**Calculated electron affinity, ionisation energy and band gap for a set of films with (110) faces**

Here are the calculated electron affinity, ionisation energy and band gap for 12 films with (110) faces, obtained with PBE+D3 in VASP 6.6.1. The geometries come from a prior relaxation with PBE.

| crystal | crystal structure | film | electron affinity (eV) | ionisation energy (eV) | band gap (eV) |
|---|---|---|---|---|---|
| SiCO4(110) | C222_1 | 4.5 Å | 2.2 | 8.56 | 6.338 |
| SiO2(110) | C222_1 | 13.1 Å | 4.9 | 6.51 | 1.584 |
| RbKCl2(110) | P4/mmm | 19.7 Å | 1.3 | 6.06 | 4.764 |
| CdO(110) | zinc blende | 10.9 Å | 5.2 | 5.68 | 0.484 |
| NaS2(110) | I-42d | 10.3 Å | 3.6 | 5.43 | 1.836 |
| CuInS2(110) | I-42d | 3.9 Å | 4.0 | 5.42 | 1.380 |
| CuBr(110) | zinc blende | 12.1 Å | 4.0 | 5.21 | 1.162 |
| GaCuSe2(110) | I-42d | 8.0 Å | 4.2 | 5.15 | 0.990 |
| SiC(110) | zinc blende | 10.8 Å, H-capped | 3.3 | 5.08 | 1.816 |
| InCuSe2(110) | I-42d | 8.3 Å | 4.4 | 5.02 | 0.612 |
| InSb(110) | zinc blende | 7.0 Å | 4.3 | 4.60 | 0.327 |
| MgZnO2(110) | P4/mmm | 8.6 Å | 3.4 | 4.59 | 1.177 |

Of the crystals in the table, CdO(110) has the largest electron affinity, 5.2 eV, and RbKCl2(110) the smallest electron affinity, 1.3 eV. On the whole, the electron affinity is smaller where the band gap is larger. SiO2(110) and CuBr(110) go against this. The band gap of SiO2(110) is larger (1.584 eV against 1.162 eV), but its electron affinity is larger (4.9 eV against 4.0 eV).